# Computed band gaps across crystals of space group P-4m2

Set: 12 crystals of space group P-4m2. Quantities: band gaps. Source: G0W0@PBE calculations in VASP. Geometry relaxation was done separately, using PBEsol. The mean atomic mass was not computed in these runs. It is set by the composition.

| crystal | mean atomic mass (u) | band gap (eV) |
|---|---|---|
| GaAl3N4 | 26 | 4.5 |
| Li2Mg2AsP | 28 | 2.0 |
| MgZnO2 | 30 | 3.8 |
| NbAlO4 | 31 | 3.6 |
| MgZnS2 | 38 | 4.0 |
| TaAlO4 | 45 | 4.5 |
| Ga4AsP3 | 56 | 1.9 |
| MgZnSe2 | 62 | 3.1 |
| Ga4As3P | 67 | 1.6 |
| Ga2SbP | 73 | 0.7 |
| MgZnTe2 | 86 | 2.6 |
| ZnPbTe2 | 132 | 0.7 |

Only one element is swapped, moving down its group. The band gap shows no steady trend: MgZnO2 3.8 eV, MgZnS2 4.0 eV, MgZnSe2 3.1 eV, MgZnTe2 2.6 eV. A larger band gap usually goes with a lower mean atomic mass in this table.

TaAlO4 goes against this. Its band gap is larger than that of Li2Mg2AsP (4.5 eV against 2.0 eV). Yet its mean atomic mass is higher (45 u against 28 u). The 3 crystals that contain aluminium have a mean band gap of 4.2 eV. The rest average 2.3 eV.